For 13 crystals that contain barium, band gap, formation energy and mean nearest-neighbour distance were computed with WC, using SIESTA, and are collected below.

\begin{tabular}{lrrr}
\hline
crystal & band gap (eV) & formation energy (eV/atom) & mean nearest-neighbour distance (Å) \\
\hline
BaPb3 (R-3m) & 0.0 & -0.466 & 3.3963 \\
BaGeO3 (cubic perovskite) & 0.0 & -2.272 & 2.1359 \\
KBa2Ta3O9 (P-3m1) & 0.0 & -3.055 & 2.1867 \\
BaCaNb2O6 (P4/mmm) & 0.0 & -3.097 & 2.1694 \\
BaSi2 (CdI2 type) & 0.0 & -0.495 & 2.7166 \\
BaNa6As (R-3m) & 0.0 & -0.099 & 3.1516 \\
Ba3AgN (P6\_3/mmc) & 0.0 & -0.499 & 2.8650 \\
BaS3 (P-42\_1m) & 1.3 & -1.306 & 2.3840 \\
BaCu2O2 (I4\_1/amd) & 1.4 & -1.415 & 1.9898 \\
BaSrTi2O6 (I4mm) & 1.8 & -3.400 & 2.0942 \\
BaZr2PbO6 (Amm2) & 3.3 & -3.074 & 2.1784 \\
BaGeO3 (P2\_12\_12\_1) & 3.5 & -2.356 & 1.9435 \\
Ba2LaTaO6 (C2/m) & 3.5 & -3.279 & 2.1750 \\
\hline
\end{tabular}

At the top of the range sits BaPb3, with a mean nearest-neighbour distance of 3.3963 Å. BaGeO3 (P2_12_12_1) is at the bottom with 1.9435 Å. Set side by side, mean nearest-neighbour distance and formation energy mostly move in the same direction, a larger mean nearest-neighbour distance going with a higher formation energy. Compared with BaCu2O2, BaZr2PbO6 has a larger mean nearest-neighbour distance, 2.1784 Å against 1.9898 Å, and nevertheless a lower formation energy, -3.074 eV/atom against -1.415 eV/atom.